Using the unnamed code at the PBEsol level, we obtain the gap between filled and empty levels and change in volume per atom for 11 arsenic-doped crystals that contain phosphorus. The table below summarizes them.

```
crystal     crystal structure                                                                defect  gap between filled and empty levels (eV)  change in volume (%)
Mg2PN3                 Cmc2_1                                            As-doped, cell of 36 atoms                                      2.51                  6.16
InPS4                      C2  As-doped, +0.75% biaxial strain in the (100) plane, cell of 30 atoms                                      2.00                  0.56
Al7GaP8                    Pm                                            As-doped, cell of 32 atoms                                      1.64                  0.68
MgGeP2                  I-42d                                            As-doped, cell of 32 atoms                                      1.27                  0.69
AlGa2In2P5                 Cm                                            As-doped, cell of 30 atoms                                      1.27                  0.78
AlGa3InBP6                 P1                                            As-doped, cell of 48 atoms                                      1.05                  0.46
CaP                     P-62m                                            As-doped, cell of 72 atoms                                      0.25                  0.22
CdGeP2                  I-42d                                            As-doped, cell of 32 atoms                                      0.00                  0.90
Ag5PS4Cl2                Amm2                                            As-doped, cell of 36 atoms                                      0.00                  0.74
TaP                    I4_1md                                            As-doped, cell of 36 atoms                                      0.00                  0.52
In5Sb2P3                 Imm2                                            As-doped, cell of 30 atoms                                      0.00                  0.73
```

Across the table, the gap between filled and empty levels and the change in volume per atom vary without a recognizable pattern.